For 13 films that contain titanium, the table reports the density of states near the Fermi level and work function. All entries come from PW91 calculations that we run in VASP. We relax all crystal structures with PBE before these calculations.

| crystal | crystal structure | film | DOS within 0.2 eV of the Fermi level (states/eV per atom) | work function (eV) |
|---|---|---|---|---|
| TiSiGe(100) | Fdd2 | 4.9 Å | 0.5 | 4.7 |
| TiMnCo2(110) | Heusler | 6.2 Å | 0.9 | 4.5 |
| Ti2SiGe3(100) | C2 | 6.5 Å | 0.7 | 4.3 |
| TiAlCu2(110) | P4mm | 10.3 Å | 0.8 | 4.3 |
| TiMoC2(10-10) | R-3m | 5.3 Å | 0.5 | 4.2 |
| TiVC2(10-10) | R-3m | 5.2 Å | 0.6 | 4.1 |
| Zr3Ti2C5(010) | C2/m | 9.2 Å | 0.2 | 4.0 |
| TiSe(001) | Pnma | 9.4 Å | 1.2 | 4.0 |
| Ti2SiC(100) | Pmn2_1 | 8.9 Å | 0.4 | 3.9 |
| TiAlAs(010) | Fdd2 | 11.1 Å | 0.7 | 3.9 |
| TiMo5(100) | P2/m | 11.0 Å | 0.9 | 3.9 |
| TiSi2(110) | Cmcm | 10.3 Å | 0.5 | 3.4 |
| Ti2C(11-20) | R-3m | 7.7 Å | 1.1 | 3.1 |

Across the table, the density of states near the Fermi level gives no clear indication of the work function. The highest density of states near the Fermi level belongs to TiSe(001) (1.2 states/eV per atom) and the lowest density of states near the Fermi level to Zr3Ti2C5(010) (0.2 states/eV per atom).